# Table of mean nearest-neighbour distance and lattice parameter c for crystals with the wurtzite structure

For 15 crystals with the wurtzite structure, the mean nearest-neighbour distance and lattice parameter c were calculated with SevenNet-0+D3(BJ), using SevenNet, and are collected in the table below.

```json
[
  {"crystal": "AlN", "mean nearest-neighbour distance (Å)": 1.888, "c (Å)": 4.974},
  {"crystal": "BP", "mean nearest-neighbour distance (Å)": 1.947, "c (Å)": 5.268},
  {"crystal": "GaN", "mean nearest-neighbour distance (Å)": 1.953, "c (Å)": 5.207},
  {"crystal": "ZnO", "mean nearest-neighbour distance (Å)": 1.989, "c (Å)": 5.266},
  {"crystal": "InN", "mean nearest-neighbour distance (Å)": 2.167, "c (Å)": 5.757},
  {"crystal": "ZnS", "mean nearest-neighbour distance (Å)": 2.332, "c (Å)": 6.237},
  {"crystal": "GaP", "mean nearest-neighbour distance (Å)": 2.354, "c (Å)": 6.307},
  {"crystal": "ZnSe", "mean nearest-neighbour distance (Å)": 2.454, "c (Å)": 6.582},
  {"crystal": "AlAs", "mean nearest-neighbour distance (Å)": 2.456, "c (Å)": 6.596},
  {"crystal": "GaAs", "mean nearest-neighbour distance (Å)": 2.460, "c (Å)": 6.612},
  {"crystal": "LiBr", "mean nearest-neighbour distance (Å)": 2.509, "c (Å)": 6.670},
  {"crystal": "InP", "mean nearest-neighbour distance (Å)": 2.545, "c (Å)": 6.767},
  {"crystal": "InAs", "mean nearest-neighbour distance (Å)": 2.642, "c (Å)": 7.060},
  {"crystal": "CdSe", "mean nearest-neighbour distance (Å)": 2.654, "c (Å)": 7.092},
  {"crystal": "MgTe", "mean nearest-neighbour distance (Å)": 2.778, "c (Å)": 7.480}
]
```

The lattice parameter c mostly follows the mean nearest-neighbour distance: crystals with a larger mean nearest-neighbour distance generally show a larger lattice parameter c. An exception can be seen in GaN and BP. With a mean nearest-neighbour distance of 1.953 Å against 1.947 Å, GaN has the larger mean nearest-neighbour distance, and still its lattice parameter c is smaller: 5.207 Å against 5.268 Å for BP. Consider AlN 4.974 Å, GaN 5.207 Å, InN 5.757 Å. Replacing one element with the next one down its group raises the lattice parameter c at every step.